For 18 crystals of space group R3m that contain arsenic, the density, mean nearest-neighbour distance and formation energy were calculated with MACE-MPA-0 using MACE, and the results are collected in the following table. The mean atomic mass follows from the chemical formula alone and is not a result of the calculations.

```
crystal,density (g/cm³),mean atomic mass (u),mean nearest-neighbour distance (Å),formation energy (eV/atom)
Al4As3P,3.33,45.5,2.4392,-0.5139
Al4GaAs4P,3.69,50.8,2.4487,-0.4738
AlGa3AsN3,5.33,44.1,2.0261,-0.4682
Al2Ga2As3P,4.08,56.1,2.4423,-0.4338
Al2Ga3As4P,4.29,59.4,2.4510,-0.4170
Cs4ZnAsP,3.71,100.4,3.0272,-0.3942
Ga5As3P2,4.69,63.5,2.4277,-0.3764
Al2In3As2P3,4.23,64.1,2.5044,-0.3272
Al8Sb4AsP3,3.60,54.4,2.4640,-0.3132
AlInAsN,4.98,57.7,2.1138,-0.3115
AlGaIn2SbAs3,4.94,84.1,2.5598,-0.2421
Al3In2As3N2,4.65,56.3,2.2625,-0.2219
AlIn3Sb3As,5.14,101.5,2.6600,-0.1601
Al2BiAs,5.04,84.5,2.5579,-0.1329
SbAs,5.99,98.3,2.7334,-0.0205
Cu4SnAs10,5.43,74.8,2.4328,0.0289
GaB3As4,5.29,50.2,2.1217,0.0688
AlBiSbAs,6.94,108.2,2.8737,0.1219
```

On the whole, a higher formation energy goes with a higher density in this table. An exception to the tendency is found in Al3In2As3N2 and AlGa3AsN3, where the formation energy is higher for Al3In2As3N2 (-0.2219 eV/atom versus -0.4682 eV/atom) while the density of Al3In2As3N2 is lower (4.65 g/cm³ versus 5.33 g/cm³).

With 6.94 g/cm³, AlBiSbAs shows the highest density of the set, whereas Al4As3P, at 3.33 g/cm³, shows the lowest density. Taken on their own, the 8 crystals that contain phosphorus give a mean density of 3.95 g/cm³, against 5.37 g/cm³ for the rest. For Al4GaAs4P, the formation energy is -0.4738 eV/atom and the density is 3.69 g/cm³. For AlGa3AsN3, the formation energy is nearly the same at -0.4682 eV/atom, while the density is clearly different at 5.33 g/cm³.